Crystals that contain indium: formation energy, estimated Vickers hardness and transverse speed of sound

The following table gathers 16 crystals that contain indium, together with their formation energy, estimated Vickers hardness and transverse speed of sound as calculated at the SevenNet-0 level in SevenNet.

```json
[
  {"crystal": "GaIn4As5 (Imm2)", "formation energy (eV/atom)": -0.246, "estimated Vickers hardness (GPa)": 2.8, "transverse speed of sound (km/s)": 1.87},
  {"crystal": "GaIn5As2N4 (P31m)", "formation energy (eV/atom)": 0.122, "estimated Vickers hardness (GPa)": 3.6, "transverse speed of sound (km/s)": 1.95},
  {"crystal": "Al3InP4 (P-43m)", "formation energy (eV/atom)": -0.537, "estimated Vickers hardness (GPa)": 5.0, "transverse speed of sound (km/s)": 3.32},
  {"crystal": "AlGaIn2Sb4 (Cm)", "formation energy (eV/atom)": -0.132, "estimated Vickers hardness (GPa)": 2.0, "transverse speed of sound (km/s)": 1.61},
  {"crystal": "AlIn3P4 (P-43m)", "formation energy (eV/atom)": -0.319, "estimated Vickers hardness (GPa)": 4.3, "transverse speed of sound (km/s)": 2.63},
  {"crystal": "GaIn2P3 (Cc)", "formation energy (eV/atom)": -0.271, "estimated Vickers hardness (GPa)": 4.3, "transverse speed of sound (km/s)": 2.52},
  {"crystal": "GaIn6P7 (R3m)", "formation energy (eV/atom)": -0.231, "estimated Vickers hardness (GPa)": 4.4, "transverse speed of sound (km/s)": 2.54},
  {"crystal": "Al3GaIn2P5N (P31m)", "formation energy (eV/atom)": -0.413, "estimated Vickers hardness (GPa)": 4.6, "transverse speed of sound (km/s)": 2.85},
  {"crystal": "Al2In3BAs6 (Cm)", "formation energy (eV/atom)": -0.150, "estimated Vickers hardness (GPa)": 3.4, "transverse speed of sound (km/s)": 2.16},
  {"crystal": "In3SbAsP (Imm2)", "formation energy (eV/atom)": -0.165, "estimated Vickers hardness (GPa)": 2.2, "transverse speed of sound (km/s)": 1.69},
  {"crystal": "GaIn2As3 (P3m1)", "formation energy (eV/atom)": -0.251, "estimated Vickers hardness (GPa)": 3.0, "transverse speed of sound (km/s)": 1.95},
  {"crystal": "In8Sb3As2P3 (Pm)", "formation energy (eV/atom)": -0.151, "estimated Vickers hardness (GPa)": 2.1, "transverse speed of sound (km/s)": 1.63},
  {"crystal": "InB3Sb2P2 (R3m)", "formation energy (eV/atom)": 0.199, "estimated Vickers hardness (GPa)": 4.2, "transverse speed of sound (km/s)": 2.32},
  {"crystal": "GaIn2Sb3 (Cc)", "formation energy (eV/atom)": -0.119, "estimated Vickers hardness (GPa)": 2.0, "transverse speed of sound (km/s)": 1.55},
  {"crystal": "Al3InBP5 (Cm)", "formation energy (eV/atom)": -0.381, "estimated Vickers hardness (GPa)": 5.0, "transverse speed of sound (km/s)": 3.30},
  {"crystal": "In3AsPN (Imm2)", "formation energy (eV/atom)": 0.024, "estimated Vickers hardness (GPa)": 2.7, "transverse speed of sound (km/s)": 1.83}
]
```

There is a general tendency in the table for the estimated Vickers hardness to increase as the transverse speed of sound increases. Not every pair follows the trend. Compare AlIn3P4 and GaIn6P7: the transverse speed of sound is 2.63 km/s for AlIn3P4 and 2.54 km/s for GaIn6P7, while the estimated Vickers hardness is 4.3 GPa and 4.4 GPa, so here the estimated Vickers hardness is lower for the crystal whose transverse speed of sound is higher. For the 5 crystals in the table that contain antimony, the transverse speed of sound averages 1.76 km/s. The other crystals have a mean transverse speed of sound of 2.45 km/s. The transverse speed of sound is highest for Al3InP4, at 3.32 km/s, and lowest for GaIn2Sb3, at 1.55 km/s.